Below are 9 crystals of space group R-3m that contain bromine. We calculated their band gaps with HSE06@PBE, using GPAW. The structures used here come from an earlier relaxation with r2SCAN, which is another method. The mean atomic mass is not a calculated result. It follows from the formula.

```
crystal,mean atomic mass (u),band gap (eV)
Li2BrCl,32,6.275
Al4Br7,61,3.102
NaAuBr2,95,1.874
Ga4Br7,76,2.868
K2BrCl,48,5.709
K2SeBr3Cl3,56,2.792
Ba2BrN,92,2.072
Ca2BrN,44,3.742
Cs2SnBr3Cl3,81,2.943
```

NaAuBr2 has the smallest band gap of all entries. Li2BrCl has the largest band gap. Compare the band gap and mean atomic mass columns. Mostly, where the band gap is larger, the mean atomic mass is lower. Compare Cs2SnBr3Cl3 (band gap 2.943 eV, mean atomic mass 81 u) with K2SeBr3Cl3 (band gap 2.792 eV, mean atomic mass 56 u). Cs2SnBr3Cl3 has the larger band gap, yet the higher mean atomic mass. Of the crystals listed, 4 contain chlorine. Their band gap averages 4.430 eV, against 2.732 eV for the others.